**Formation energy, density and volume per atom across crystals that contain cobalt**

The table below lists 9 crystals that contain cobalt with their formation energy, density and volume per atom, all calculated with MACE-MPA-0 in MACE.

```
crystal,formation energy (eV/atom),density (g/cm³),volume per atom (Å³)
AlCdCoRu (P4mm),-0.081,8.54,14.555
Fe4Co2NiPt (C2/m),-0.041,10.09,12.246
MnCoPd2 (Pmmm),-0.069,9.51,14.268
Co3Rh (P-6m2),0.052,9.66,12.024
Ti3Co3SiGe2 (P-62c),-0.666,6.73,13.539
CoNi2Pd (Cmmm),0.071,9.59,12.236
HfCo3B2 (P6/mmm),-0.597,10.33,10.095
CoMoSi4 (Cmme),-0.254,5.82,12.703
ZrGa5Co (P4/mmm),-0.441,7.36,16.072
```

The largest volume per atom in the table belongs to ZrGa5Co (16.072 Å³). The smallest volume per atom belongs to HfCo3B2 (10.095 Å³). Crystals with a higher density mostly have a smaller volume per atom, although this is a tendency rather than a strict rule. An exception appears with AlCdCoRu and CoMoSi4. The volume per atom of AlCdCoRu is larger (14.555 Å³, against 12.703 Å³ for CoMoSi4), even though AlCdCoRu has the higher density (8.54 g/cm³, against 5.82 g/cm³). The atoms of AlCdCoRu take up more room than those of CoMoSi4, yet AlCdCoRu is the denser crystal. This is because its mean atomic mass, 75 u, exceeds that of CoMoSi4, 45 u, by enough to outweigh the larger volume per atom.